Below are 9 point defects in crystals that contain tantalum. For each, the density of states near the Fermi level and outward shift of the neighbours were calculated. The calculations used r2SCAN in VASP 6.6.1.

| crystal | crystal structure | defect | DOS within 0.4 eV of the Fermi level (states/eV per atom) | mean outward shift of neighbours (Å) |
|---|---|---|---|---|
| TaWMo2C4 | P3m1 | Ta vacancy, cell of 31 atoms | 0.220 | 0.08 |
| HfTaNbC3 | Imm2 | Ta vacancy, cell of 29 atoms | 0.235 | 0.10 |
| TiTaSi4 | F222 | Ti vacancy, cell of 35 atoms | 0.288 | -0.03 |
| Ta3CN2 | Pmm2 | Ta vacancy (site 1 of 4), cell of 23 atoms | 0.308 | 0.16 |
| TaGe2 | P6_222 | Ta vacancy, cell of 26 atoms | 0.314 | -0.06 |
| HfTi2TaSi8 | Pm | Hf-on-Ti antisite (site 2 of 2), cell of 24 atoms | 0.327 | 0.04 |
| Ta3Al5 | P4/mmm | Al vacancy (next to 8 Al and 4 Ta), cell of 31 atoms | 0.350 | -0.02 |
| TaS2 | – | S-on-Ta antisite, sheet, cell of 36 atoms | 0.400 | -0.14 |
| TaRu3 | Cu3Au type | Ta vacancy, cell of 31 atoms | 1.096 | -0.10 |

The density of states near the Fermi level is highest for the Ta vacancy in TaRu3 and lowest for the Ta vacancy in TaWMo2C4. The values are 1.096 states/eV per atom and 0.220 states/eV per atom. The outward shift of the neighbours tends to fall as the density of states near the Fermi level rises. It is mostly smaller where the density of states near the Fermi level is higher. The Ta vacancy in Ta3CN2 and the Ta vacancy in TaWMo2C4 break the tendency. With 0.308 states/eV per atom, the density of states near the Fermi level of the Ta vacancy in Ta3CN2 is higher than the 0.220 states/eV per atom of the Ta vacancy in TaWMo2C4. Its outward shift of the neighbours, 0.16 Å, is larger than the 0.08 Å of the Ta vacancy in TaWMo2C4. Compare the Ta vacancy in Ta3CN2 and the Ta vacancy in TaGe2. Their density of states near the Fermi level is close, at 0.308 states/eV per atom and 0.314 states/eV per atom. Their outward shift of the neighbours is far apart, at 0.16 Å and -0.06 Å.